### Table of band gaps: crystals that contain tungsten

Values: band gaps of 13 crystals that contain tungsten, obtained from HSE06 calculations run in VASP. All structures had been relaxed with rev-vdW-DF2 first. No calculation is needed for the mean atomic mass: the formula gives it.

| crystal | structure | band gap (eV) | mean atomic mass (u) |
|---|---|---|---|
| WMo3Te8 | P-6m2 | 1.142 | 124.37 |
| W2SeS3 | P-3m1 | 1.359 | 90.47 |
| WS2 | CdI2 type | 0.000 | 82.65 |
| WSe3 | ReO3 type | 0.000 | 105.19 |
| W2Te3Se | P3m1 | 1.193 | 138.24 |
| W2Se3S | P-6m2 | 1.125 | 106.11 |
| W2Mo2TeSe7 | P3m1 | 1.096 | 103.33 |
| WTe2 | P6_3/mmc | 1.205 | 146.35 |
| W2Te3Se | P-6m2 | 0.508 | 138.24 |
| WSe2 | Pa-3 | 0.000 | 113.93 |
| W3MoTe3Se5 | P3m1 | 0.934 | 118.76 |
| W3SnSeS7 | P3m1 | 0.642 | 81.14 |
| W2Se3S | P3m1 | 1.256 | 106.11 |

The mean atomic mass does not follow the band gap in any clear way here.